Sheets that contain bromine: electron affinity, ionisation energy and minimum direct gap

Calculations with HSE06 in VASP 6.6.1 gave the electron affinity, ionisation energy and minimum direct gap of the 10 sheets that contain bromine in this table. Structures: relaxed with PBE before the calculations reported here.

```
crystal   electron affinity (eV)  ionisation energy (eV)  minimum direct gap (eV)
Mg2SnBr6                    3.19                    6.98                     4.04
BiBr3                       4.14                    7.96                     3.91
CdHgBr4                     4.65                    7.90                     3.25
AuBr                        3.03                    6.22                     3.19
InBr                        2.38                    5.47                     3.11
ZnSnBr6                     5.02                    8.07                     3.06
GaAgBr4                     4.47                    7.11                     2.69
Hg2SnBr6                    4.63                    7.05                     2.63
GaCuBr4                     4.58                    6.32                     1.82
GaAuBr4                     4.53                    6.29                     1.82
```

Crystals with a larger electron affinity mostly have a higher ionisation energy. Compare Hg2SnBr6 and BiBr3: Hg2SnBr6 has the larger electron affinity (4.63 eV, 4.14 eV), but the lower ionisation energy (7.05 eV, 7.96 eV). Compare GaCuBr4 with GaAgBr4 as well. The electron affinity of GaCuBr4 is larger (4.58 eV versus 4.47 eV), while its ionisation energy is lower (6.32 eV versus 7.11 eV), which is another exception. The largest electron affinity belongs to ZnSnBr6, at 5.02 eV, and the smallest electron affinity to InBr, at 2.38 eV.